# Calculated bulk modulus, volume per atom and density of crystals of space group P31m

We compute the bulk modulus, volume per atom and density of 16 crystals of space group P31m with PBEsol, using VASP 6.6.1, and collect the results in the table below.

| crystal | bulk modulus (GPa) | volume per atom (Å³) | density (g/cm³) |
|---|---|---|---|
| Mg3SiGe2P3N3 | 85.2 | 16.4 | 3.225 |
| Al5BN6 | 221.9 | 9.6 | 3.311 |
| Al6AsN5 | 166.9 | 11.9 | 3.555 |
| Si6SnC5 | 157.0 | 12.5 | 3.830 |
| Mg3SiGe2N6 | 145.3 | 11.6 | 3.946 |
| Sc2Al3InN6 | 164.9 | 12.5 | 4.097 |
| Al2InB3N6 | 227.3 | 8.9 | 4.442 |
| Zn6P3IBr2 | 31.3 | 24.0 | 4.445 |
| Al3In3SbAs3P2 | 64.2 | 25.4 | 4.537 |
| Mg3Zn2CdO6 | 125.9 | 12.5 | 4.555 |
| Zn6TeS5 | 72.0 | 20.5 | 4.587 |
| Cd6TeS5 | 57.3 | 26.2 | 5.085 |
| AlGa3In2Sb6 | 48.3 | 30.6 | 5.403 |
| In6Sb2As3P | 52.0 | 29.7 | 5.532 |
| Cd3Hg3TeSe2S3 | 52.7 | 27.8 | 6.583 |
| Hg6TeS5 | 55.6 | 26.9 | 7.675 |

The highest bulk modulus belongs to Al2InB3N6 (227.3 GPa) and the lowest bulk modulus to Zn6P3IBr2 (31.3 GPa). The volume per atom and the bulk modulus run in opposite directions: where the volume per atom is larger, the bulk modulus is usually lower. Cd3Hg3TeSe2S3 and Zn6P3IBr2 illustrate a departure: the volume per atom is 27.8 Å³ for Cd3Hg3TeSe2S3 and 24.0 Å³ for Zn6P3IBr2, but the bulk modulus of Cd3Hg3TeSe2S3 (52.7 GPa) is higher than that of Zn6P3IBr2 (31.3 GPa).